**Maximum zone-centre phonon frequency without LO shift, lattice parameter c and formation energy across crystals with the rutile structure**

Here we have 15 crystals with the rutile structure. For each one, the maximum zone-centre phonon frequency without LO shift, lattice parameter c and formation energy were calculated with PBEsol in VASP 6.6.1.

\begin{tabular}{lrrr}
\hline
crystal & max. phonon at Γ, no LO shift (cm⁻¹) & c (Å) & formation energy (eV/atom) \\
\hline
FePb2 & 248 & 3.3883 & 0.399 \\
SnS2 & 360 & 3.7771 & -0.252 \\
IrO2 & 758 & 3.1646 & -0.892 \\
TeO2 & 527 & 3.3886 & -0.917 \\
Rb2O & 255 & 4.3298 & -0.954 \\
OsO2 & 741 & 3.1924 & -0.973 \\
PbBr2 & 149 & 4.5154 & -1.012 \\
K2O & 271 & 4.1590 & -1.035 \\
Na2O & 348 & 3.6362 & -1.195 \\
Hf2N & 576 & 3.2206 & -1.404 \\
WO2 & 742 & 2.6762 & -1.969 \\
SnF2 & 352 & 3.8008 & -2.165 \\
CaCl2 & 248 & 4.1387 & -2.443 \\
VO2 & 698 & 2.8063 & -2.470 \\
ZrO2 & 769 & 3.2431 & -3.494 \\
\hline
\end{tabular}

Put the lattice parameter c next to the maximum zone-centre phonon frequency without LO shift. Where the lattice parameter c is larger, the maximum zone-centre phonon frequency without LO shift is mostly lower. SnF2 and FePb2 break the pattern. The lattice parameter c of SnF2 is larger: 3.8008 Å against 3.3883 Å. But its maximum zone-centre phonon frequency without LO shift is higher: 352 cm⁻¹ against 248 cm⁻¹. The same thing happens with ZrO2 and VO2. ZrO2 has a lattice parameter c of 3.2431 Å, and VO2 has 2.8063 Å. That gives ZrO2 the larger lattice parameter c. But in maximum zone-centre phonon frequency without LO shift it is 769 cm⁻¹ against 698 cm⁻¹, so ZrO2's maximum zone-centre phonon frequency without LO shift is higher. In the table, ZrO2 has the highest maximum zone-centre phonon frequency without LO shift. That value is 769 cm⁻¹. At the other end sits PbBr2, with 149 cm⁻¹.